# Crystals of two elements: calculated minimum direct gaps

For 7 crystals of two elements, we calculated the minimum direct gaps with LDA+SOC, using GPAW. The results are collected in the table below. The crystal structures had been relaxed with PBE before these calculations. Only the mean atomic mass is not a computed quantity here, as it is determined by the formula.

```
crystal,structure,minimum direct gap (eV),mean atomic mass (u)
NaBr,rock salt,3.543,51
SiC,P6_3mc,3.291,20
SrC2,C2/c,2.487,37
MgTe,wurtzite,1.833,76
HfC,P6_3mc,0.736,95
ZnTe,wurtzite,0.539,96
InP,zinc blende,0.176,73
```

The largest minimum direct gap in the table belongs to NaBr (3.543 eV), and the smallest to InP (0.176 eV). Crystals with a larger minimum direct gap tend to have a lower mean atomic mass, although the trend is not strict. An example that departs from the trend is HfC. Its minimum direct gap of 0.736 eV lies above the 0.176 eV of InP, yet its mean atomic mass is higher: 95 u against 73 u.